For 11 sheets that contain sulfur, the electron affinity and ionisation energy were calculated with LDA, using GPAW, and the results are collected in the following table. These calculations start from structures that had already been relaxed with PBE+D3(BJ).

| crystal | form | electron affinity (eV) | ionisation energy (eV) |
|---|---|---|---|
| WMoSe2S2 | single layer | 4.00 | 5.719 |
| CaBiS2F | single layer | 4.55 | 5.196 |
| WSeS | 4 layers | 4.65 | 5.402 |
| Hf3Se2S4 | 2 layers | 5.50 | 6.019 |
| HfS2 | 5 layers | 5.55 | 6.404 |
| ZrHfSe2S2 | 2 layers | 5.59 | 5.955 |
| ZrHfS4 | 2 layers | 5.68 | 6.508 |
| Hf3TiS8 | 3 layers | 5.87 | 6.335 |
| GeSnSe2S2 | single layer | 5.89 | 6.048 |
| HfSn2S6 | single layer | 5.91 | 6.706 |
| HfSnS4 | 2 layers | 6.61 | 6.691 |

A higher ionisation energy is, for the most part, accompanied by a larger electron affinity. HfS2 departs from this trend. Its ionisation energy is higher than that of GeSnSe2S2 (6.404 eV against 6.048 eV), yet its electron affinity is smaller (5.55 eV against 5.89 eV). A mean electron affinity of 5.82 eV is found for the 7 crystals that contain hafnium, as against 4.77 eV for the rest of the table.